Calculations with SOGGA, carried out in VASP, provided the mean nearest-neighbour distance, band gap and formation energy of the 9 crystals that contain silver given in the table.

| crystal | mean nearest-neighbour distance (Å) | band gap (eV) | formation energy (eV/atom) |
|---|---|---|---|
| CuAgSi4P6 (Cm) | 2.239 | 0.00 | -0.1553 |
| GaAgSe2 (I-42d) | 2.460 | 0.28 | -0.3793 |
| Mg2GaAgSe4 (I-42m) | 2.471 | 1.35 | -0.7518 |
| NaGa2AgSe4 (I-4) | 2.478 | 0.97 | -0.5609 |
| In3AgSbAsSe2 (Pm) | 2.631 | 0.00 | -0.1820 |
| In3AgSbAsSe2 (Pmm2) | 2.639 | 0.00 | -0.1814 |
| GaAgTe2 (I-42d) | 2.651 | 0.34 | -0.1888 |
| NaGa2AgTe4 (I-4) | 2.676 | 0.75 | -0.3066 |
| Cu2AgSn (Amm2) | 2.682 | 0.00 | -0.0062 |

In general, a larger band gap is accompanied by a lower formation energy. One deviation from the trend is found when GaAgTe2 is compared with GaAgSe2: with a larger band gap (0.34 eV against 0.28 eV), GaAgTe2 nevertheless has a formation energy that is higher (-0.1888 eV/atom against -0.3793 eV/atom).